# Summary of mean nearest-neighbour distance, in-plane Young's modulus and ionisation energy for sheets that contain molybdenum

Listed below are 6 sheets that contain molybdenum together with their mean nearest-neighbour distance, in-plane Young's modulus and ionisation energy. These values were obtained from PBE calculations in the unnamed plane-wave code.

| crystal | mean nearest-neighbour distance (Å) | in-plane Young's modulus (N/m) | ionisation energy (eV) |
|---|---|---|---|
| WMoTe4 | 2.7367 | 82 | 4.78 |
| MoSe2 | 2.5415 | 104 | 5.32 |
| WMoSe4 | 2.5432 | 109 | 5.21 |
| Mo3Se2S4 | 2.4404 | 116 | 5.69 |
| MoS2 | 2.4130 | 124 | 5.94 |
| WMoS4 | 2.4140 | 131 | 5.84 |

The highest ionisation energy in the table belongs to MoS2 (5.94 eV). The lowest belongs to WMoTe4 (4.78 eV). In this table, sorting by mean nearest-neighbour distance produces precisely the opposite order to sorting by ionisation energy.